Each row of the table is one of 10 palladium-doped crystals, and the columns give the substitution energy, distance to the site's neighbours and density of states near the Fermi level. These numbers were not measured but calculated, with PBE in VASP.

```
crystal   crystal structure                                                                defect  substitution energy (eV)  mean distance to neighbours (Å)  DOS within 0.4 eV of the Fermi level (states/eV per atom)
CoSi2              fluorite                                            Pd-doped, cell of 24 atoms                      0.74                           2.4664                                                      0.321
HfNi2           cubic Laves                                            Pd-doped, cell of 24 atoms                     −0.01                           2.5295                                                      0.779
YGa5Co               P4/mmm                                            Pd-doped, cell of 28 atoms                     −0.35                           2.5832                                                      0.354
NiPt4Si5               P3m1                                            Pd-doped, cell of 30 atoms                      0.45                           2.5857                                                      0.365
NiRu                   R-3m                                            Pd-doped, cell of 32 atoms                      0.19                           2.6572                                                      1.480
Fe6NiPt               Fm-3m                                            Pd-doped, cell of 32 atoms                     −0.11                           2.6641                                                      1.115
AlNi                   R-3m  Pd-doped, +1.6% biaxial strain in the (0001) plane, cell of 32 atoms                     −0.54                           2.6945                                                      0.492
ZnPtSn2               P-3m1                                            Pd-doped, cell of 36 atoms                      0.21                           2.7391                                                      0.427
Al5CuWMo             P4/mmm                                            Pd-doped, cell of 32 atoms                      0.12                           2.7412                                                      0.263
SrPt2           cubic Laves                                            Pd-doped, cell of 24 atoms                      0.32                           2.8014                                                      0.568
```

The distance to the site's neighbours spans a range from 2.4664 Å for Pd-doped CoSi2 up to 2.8014 Å for Pd-doped SrPt2. These are the smallest and largest values in the table. In this table, the substitution energy and the distance to the site's neighbours do not seem to be related in any clear way.